**Crystals of space group I-42d: formation energy and lattice parameter c**

Calculated values (PBEsol+D3, GPAW 26.7.0) of the formation energy and lattice parameter c are tabulated for 7 crystals of space group I-42d.

<table>
<tr><th>crystal</th><th>formation energy (eV/atom)</th><th>c (Å)</th></tr>
<tr><td>AgGaS2</td><td>-0.6026</td><td>10.467</td></tr>
<tr><td>CdSiP2</td><td>-0.2422</td><td>10.450</td></tr>
<tr><td>ZnSnAs2</td><td>-0.1570</td><td>11.640</td></tr>
<tr><td>ZnGeAs2</td><td>-0.1361</td><td>11.117</td></tr>
<tr><td>CdGeP2</td><td>-0.1313</td><td>10.793</td></tr>
<tr><td>CdSnP2</td><td>-0.1240</td><td>11.480</td></tr>
<tr><td>CdPbP2</td><td>0.0736</td><td>11.807</td></tr>
</table>

A tendency is seen for the lattice parameter c to be larger in crystals whose formation energy is higher. Against the tendency, the lattice parameter c of CdGeP2 is smaller than that of ZnSnAs2 (10.793 Å against 11.640 Å), although CdGeP2 has the higher formation energy (-0.1313 eV/atom against -0.1570 eV/atom). The lattice parameter c ranges from 10.450 Å for CdSiP2 to 11.807 Å for CdPbP2. The lattice parameter c rises step by step along CdSiP2 10.450 Å, CdGeP2 10.793 Å, CdSnP2 11.480 Å, CdPbP2 11.807 Å, where only one element changes, down its group.